The table below lists 6 films with (11-20) faces with their mean nearest-neighbour distance, surface energy and work function. All values were calculated with PBE+D3(BJ) in CP2K.

```json
[
  {"crystal": "Sr2Ag2PbAs(11-20)", "crystal structure": "P-6m2", "film": "9.4 Å", "mean nearest-neighbour distance (Å)": 2.8646, "surface energy (J/m²)": 0.892, "work function (eV)": 3.7},
  {"crystal": "GaAlSb2(11-20)", "crystal structure": "R3m", "film": "6.6 Å", "mean nearest-neighbour distance (Å)": 2.6719, "surface energy (J/m²)": 0.730, "work function (eV)": 4.7},
  {"crystal": "Al3CuAg(11-20)", "crystal structure": "P3m1", "film": "4.2 Å", "mean nearest-neighbour distance (Å)": 2.5515, "surface energy (J/m²)": 1.224, "work function (eV)": 4.6},
  {"crystal": "AlGaBiAs(11-20)", "crystal structure": "R3m", "film": "6.5 Å", "mean nearest-neighbour distance (Å)": 2.5488, "surface energy (J/m²)": 0.606, "work function (eV)": 4.6},
  {"crystal": "CdSiAs2(11-20)", "crystal structure": "R3m", "film": "6.1 Å", "mean nearest-neighbour distance (Å)": 2.4269, "surface energy (J/m²)": 0.484, "work function (eV)": 4.9},
  {"crystal": "Si2GeC(11-20)", "crystal structure": "R3m", "film": "7.0 Å", "mean nearest-neighbour distance (Å)": 1.9952, "surface energy (J/m²)": 1.429, "work function (eV)": 4.5}
]
```

The work function ranges from 3.7 eV for Sr2Ag2PbAs(11-20) up to 4.9 eV for CdSiAs2(11-20). Crystals with a larger work function tend to have a lower surface energy, though not in every case. An example that breaks the pattern: GaAlSb2(11-20) (work function 4.7 eV, surface energy 0.730 J/m²) and AlGaBiAs(11-20) (work function 4.6 eV, surface energy 0.606 J/m²). Although the work function of GaAlSb2(11-20) is larger, its surface energy is higher.